The table lists net spin moments per atom for 17 crystals of three elements, calculated with LDA in SIESTA 5.4.2. These calculations use structures previously relaxed with PBE. Unlike the other columns, the mean atomic mass needs no calculation: the formula fixes it.

| crystal | mean atomic mass (u) | net moment per atom (μB) |
|---|---|---|
| Fe4PdRu (Cmme) | 72 | 1.88 |
| Mn3Cu2O5 (R-3m) | 37 | 1.29 |
| Mn2AlAs (P2_1) | 53 | 0.92 |
| BaRuO3 (cubic perovskite) | 57 | 0.31 |
| FeNiO2 (P4/mmm) | 37 | 1.36 |
| Co4WMo3 (P-6m2) | 88 | 0.18 |
| ZrFe6Si6 (P6/mmm) | 46 | 0.00 |
| TiBrCl (half-Heusler) | 54 | 0.67 |
| NbRuO4 (Cmmm) | 43 | 0.13 |
| Al5Co3Ru2 (P-6m2) | 51 | 0.13 |
| Li3Zn3Cr2 (P4mm) | 40 | 0.95 |
| VMnN (I4_1md) | 40 | 0.33 |
| TiVO4 (Cmmm) | 27 | 0.16 |
| Nb2CrN3 (Immm) | 47 | 0.42 |
| Mg3MnTe4 (P-4m2) | 80 | 0.00 |
| TiBrCl (Imma) | 54 | 0.67 |
| Fe3Se2S (P-6m2) | 60 | 1.15 |

The mean atomic mass and the net spin moment per atom show no clear relation in this table.